**Calculated values: basal-plane product of resistivity and mean free path and basal-plane Drude plasma energy of crystals of two elements**

This table gives calculated basal-plane product of resistivity and mean free path and basal-plane Drude plasma energy for 10 crystals of two elements. The calculations used LDA and were run in SIESTA. The calculations start from structures previously relaxed with PBEsol. The mean atomic mass is not a calculated result but follows directly from the chemical formula.

| crystal | structure | basal-plane product of resistivity and mean free path (×10⁻¹⁶ Ω m²) | basal-plane Drude plasma energy (eV) | mean atomic mass (u) |
|---|---|---|---|---|
| PtIr | R-3m | 4.25 | 8.4 | 193.65 |
| HfF2 | I4/mmm | 22.94 | 3.1 | 72.16 |
| HfH2 | I4/mmm | 19.24 | 4.0 | 60.17 |
| PtRh | P4/mmm | 3.29 | 9.0 | 149.00 |
| LiCu | P4/mmm | 7.86 | 8.1 | 35.24 |
| TiH2 | I4/mmm | 15.18 | 3.1 | 16.63 |
| NaLi5 | P-62m | 11.14 | 5.9 | 9.62 |
| AuPd | P4/mmm | 8.25 | 6.8 | 151.69 |
| RhIr | P4/mmm | 3.55 | 10.0 | 147.56 |
| ZrH2 | I4/mmm | 19.83 | 3.7 | 31.08 |

For the series TiH2 3.1 eV, ZrH2 3.7 eV, HfH2 4.0 eV, whose members differ only in one element taken from successive periods of the same group, the basal-plane Drude plasma energy increases at every step. Across the table, the basal-plane product of resistivity and mean free path is usually smaller where the basal-plane Drude plasma energy is higher.

Compared with TiH2, ZrH2 has a higher basal-plane Drude plasma energy (3.7 eV versus 3.1 eV) but a larger basal-plane product of resistivity and mean free path (19.83 ×10⁻¹⁶ Ω m² versus 15.18 ×10⁻¹⁶ Ω m²), contrary to the general pattern. A mean basal-plane Drude plasma energy of 3.6 eV is found for the 3 crystals that contain hydrogen, against 7.3 eV for all others in the table.